### Listing of electronic permittivity, lattice parameter c and bulk modulus for crystals of space group Pmmm that contain oxygen

We calculate electronic permittivity, lattice parameter c and bulk modulus for 9 crystals of space group Pmmm that contain oxygen with PBEsol, using VASP 6.6.1, and list them below.

| crystal | electronic relative permittivity | c (Å) | bulk modulus (GPa) |
|---|---|---|---|
| ZrHf2SnO8 | 4.73 | 6.835 | 214 |
| SnSiO4 | 4.08 | 6.474 | 228 |
| HfSi2SnO8 | 4.25 | 6.471 | 234 |
| SiGe2SnO8 | 4.28 | 6.365 | 232 |
| HfSi2GeO8 | 4.22 | 6.357 | 249 |
| Si2GeSnO8 | 3.99 | 6.297 | 244 |
| Si3SnO8 | 3.76 | 6.214 | 260 |
| SiGeO4 | 3.87 | 6.111 | 261 |
| KNaTaNbO6 | 5.85 | 5.612 | 199 |

Sorting by bulk modulus roughly reverses the order by electronic permittivity: the higher the bulk modulus, the lower the electronic permittivity, on the whole. Compare HfSi2SnO8 with SnSiO4: the bulk modulus of HfSi2SnO8 is higher at 234 GPa (against 228 GPa), but its electronic permittivity of 4.25 is higher than the 4.08 of SnSiO4. The mean bulk modulus is 246 GPa for the 4 crystals that contain germanium and 227 GPa for all others.